**Calculated effective electron mass and minimum direct gap of crystals of four elements**

We calculated the effective electron mass and minimum direct gap for 11 crystals of four elements and collected the results in the table below. The method was TASK, and the program was GPAW. As a first step, done beforehand, the crystal structures had been relaxed with PBE. The mean atomic mass in the table was not a result of the calculations. It followed directly from the chemical formula.

| crystal | structure | electron mass (mₑ) | mean atomic mass (u) | minimum direct gap (eV) |
|---|---|---|---|---|
| BaCaTi2O6 | Imm2 | 1.00 | 37 | 3.26 |
| Zr2HfTiO8 | I-42m | 3.23 | 45 | 4.44 |
| MgZnSeS | P3m1 | 0.26 | 50 | 3.30 |
| CaSn2PbO6 | P4/mmm | 0.27 | 58 | 3.72 |
| CaMgAsI | Pmm2 | 0.34 | 67 | 3.06 |
| ZrHfPb2O6 | P4mm | 0.36 | 78 | 3.74 |
| CaHgGeSe3 | P-6 | 1.63 | 92 | 2.03 |
| CaHgSnSe3 | P-6 | 1.28 | 99 | 1.70 |
| CaHgPbSe3 | P-6 | 0.64 | 114 | 0.95 |
| ZnHgTeSe | R3m | 0.06 | 118 | 0.43 |
| ZnPbTeSe | R3m | 0.55 | 120 | 2.20 |

Looking down the effective electron mass column, we found the largest value for Zr2HfTiO8 (3.23 mₑ) and the smallest for ZnHgTeSe (0.06 mₑ). We also compared the mean atomic mass with the effective electron mass, but in this table the two showed no clear relation. Averaged over the 3 crystals that contain zinc, the effective electron mass was 0.29 mₑ. Averaged over the others, it was 1.09 mₑ.